### Elastic constant C11, elastic constant C13 and Debye temperature of crystals of two elements

The following table gives the elastic constant C11, elastic constant C13 and Debye temperature for 7 crystals of two elements. The values are results of MACE-MPA-0 calculations run in MACE.

| crystal | structure | C11 (GPa) | C13 (GPa) | elastic Debye temperature (K) |
|---|---|---|---|---|
| ZrS2 | I-42d | 22.9 | 12 | 178.3 |
| SnSb7 | R3m | 65.3 | 24 | 133.5 |
| SiGe | R-3m | 148.9 | 37 | 414.1 |
| SiC | wurtzite | 456.1 | 52 | 1074.1 |
| PdS | P4_2/mmc | 134.6 | 94 | 243.1 |
| YIr5 | P6/mmm | 329.0 | 165 | 290.3 |
| CuIr | P4/mmm | 356.0 | 186 | 286.9 |

As a rule, though not without exceptions, a higher elastic constant C13 is accompanied by a higher elastic constant C11. Against this tendency, YIr5 has a higher elastic constant C13 than SiC (165 GPa and 52 GPa) but a lower elastic constant C11 (329.0 GPa and 456.1 GPa). Of all crystals listed, CuIr shows the highest elastic constant C13 (186 GPa). At the other end of the range stands ZrS2, with 12 GPa.